**Table of work function and mean nearest-neighbour distance for films with (111) faces**

Calculated work function and mean nearest-neighbour distance (method PBE, code VASP) are tabulated for 10 films with (111) faces.

```json
[
  {"crystal": "CoSi2(111)", "crystal structure": "fluorite", "film": "15.5 Å", "work function (eV)": 5.1, "mean nearest-neighbour distance (Å)": 2.3080},
  {"crystal": "TiNi2Si3(111)", "crystal structure": "–", "film": "13 Å, Ti at the surface", "work function (eV)": 3.3, "mean nearest-neighbour distance (Å)": 2.3405},
  {"crystal": "Ni2Ir4P3(111)", "crystal structure": "–", "film": "10 Å, Ni at the surface", "work function (eV)": 4.4, "mean nearest-neighbour distance (Å)": 2.3664},
  {"crystal": "Ni3Si(111)", "crystal structure": "Cu3Au type", "film": "4.0 Å", "work function (eV)": 5.0, "mean nearest-neighbour distance (Å)": 2.4175},
  {"crystal": "Fe3Pt2Os3(111)", "crystal structure": "–", "film": "9 Å, Os at the surface", "work function (eV)": 5.5, "mean nearest-neighbour distance (Å)": 2.5683},
  {"crystal": "NbRu3(111)", "crystal structure": "Cu3Au type", "film": "6.7 Å", "work function (eV)": 4.7, "mean nearest-neighbour distance (Å)": 2.6763},
  {"crystal": "Cs2WCl6(111)", "crystal structure": "Fm-3m", "film": "18.3 Å", "work function (eV)": 3.8, "mean nearest-neighbour distance (Å)": 2.6819},
  {"crystal": "MgTe2(111)", "crystal structure": "Pa-3", "film": "8.2 Å", "work function (eV)": 4.8, "mean nearest-neighbour distance (Å)": 2.8079},
  {"crystal": "Au3Pd(111)", "crystal structure": "Cu3Au type", "film": "4.7 Å", "work function (eV)": 5.5, "mean nearest-neighbour distance (Å)": 2.8431},
  {"crystal": "Tl(111)", "crystal structure": "bcc", "film": "5.7 Å", "work function (eV)": 3.7, "mean nearest-neighbour distance (Å)": 3.3517}
]
```

Of all entries, the mean nearest-neighbour distance is largest for Tl(111), at 3.3517 Å, and smallest for CoSi2(111), at 2.3080 Å. The work function does not follow the mean nearest-neighbour distance in any clear way. With almost equal mean nearest-neighbour distances, 2.3405 Å and 2.3664 Å, TiNi2Si3(111) and Ni2Ir4P3(111) still differ clearly in work function: 3.3 eV against 4.4 eV.